### How crystals that contain hafnium compare in elastic constant C13 and mean nearest-neighbour distance

Using PBE+D3(BJ) as implemented in VASP, we computed the elastic constant C13 and mean nearest-neighbour distance of 8 crystals that contain hafnium, and the table shows them side by side. No calculation is behind the mean atomic mass. The formula of each crystal determines it.

| crystal | mean atomic mass (u) | C13 (GPa) | mean nearest-neighbour distance (Å) |
|---|---|---|---|
| Zr2HfSeS5 (P3m1) | 66.69 | 9 | 2.5636 |
| Hf4SeS7 (P3m1) | 84.78 | 8 | 2.5430 |
| Hf2SeS3 (P3m1) | 88.69 | 9 | 2.5571 |
| ZrHfI2N2 (R3m) | 91.92 | 14 | 2.4492 |
| Hf2Se3S (P3m1) | 104.33 | 9 | 2.6224 |
| Hf2TeSeS2 (P3m1) | 104.61 | 10 | 2.6126 |
| HfTeS (R3m) | 112.72 | 12 | 2.6464 |
| HfTiTe4 (P-3m1) | 122.79 | 18 | 2.8100 |

Across the table, elastic constants C13 run from 8 GPa for Hf4SeS7 to 18 GPa for HfTiTe4. A higher elastic constant C13 generally goes with a higher mean atomic mass here, although individual crystals may not follow it.

ZrHfI2N2 and Hf2TeSeS2 do not fit the pattern. The elastic constant C13 of ZrHfI2N2, 14 GPa, is higher than that of Hf2TeSeS2, 10 GPa, but its mean atomic mass is lower: 91.92 u versus 104.61 u. Among the 5 crystals that contain selenium, the mean elastic constant C13 is 9 GPa, compared with 15 GPa among the others.